# Survey of elastic constant C11, elastic constant C44, mean nearest-neighbour distance and elastic constant C12 across crystals of four elements

The table below gives the elastic constant C11, elastic constant C44, mean nearest-neighbour distance and elastic constant C12 of 18 crystals of four elements, calculated with MACE-MPA-0 in MACE.

```
crystal,structure,C11 (GPa),C44 (GPa),mean nearest-neighbour distance (Å),C12 (GPa)
ZrHf2SnO8,R3m,372.6,171,2.2017,149.9
TiNbW3N5,P3m1,680.8,140,2.1505,297.4
Al2GaInO6,P-3m1,288.9,119,1.9315,158.5
HfTaAl4C5,R3m,419.5,106,2.0576,177.5
TiNbAlC,P-6m2,281.7,96,2.3224,115.0
V3Ga2Fe3C2,P-4m2,362.9,70,2.0741,114.5
TiTaSiC,P4/mmm,270.8,66,2.3317,155.7
Mn2FeC6N6,P-31m,108.8,62,1.3743,45.2
AlGaCO,R3m,263.8,48,1.9255,128.1
NiPtSiGe,P4mm,190.4,47,2.4590,128.5
ZnIn2SnO6,R3,248.4,45,2.0772,126.1
BaCaNb2O6,P4mm,237.2,42,2.1686,130.3
Ga5InAs4P2,R3,111.2,27,2.4442,50.3
Al5InSbN5,P3m1,234.2,24,1.9926,96.2
BaSrCd4As4,P-3m1,91.9,23,2.8727,34.5
AlGa5BiAs5,P3m1,92.3,22,2.5040,44.5
Mg2Zn3CdS6,P3m1,92.1,20,2.3985,46.9
Hg6TeSe4S,P3m1,58.0,12,2.7033,34.2
```

The highest elastic constant C44 in the table belongs to ZrHf2SnO8 (171 GPa). The lowest elastic constant C44 belongs to Hg6TeSe4S (12 GPa). Taken as a whole, the table suggests that a higher elastic constant C11 usually accompanies a higher elastic constant C44.

One departure from the trend involves Mn2FeC6N6 and BaCaNb2O6. The elastic constant C44 is 62 GPa for Mn2FeC6N6 and 42 GPa for BaCaNb2O6, whereas the elastic constant C11 is 108.8 GPa and 237.2 GPa respectively, so the elastic constant C11 of Mn2FeC6N6 is lower despite its higher elastic constant C44. Splitting the table, the 3 entries that contain arsenic average 24 GPa in elastic constant C44, compared with 71 GPa for the others.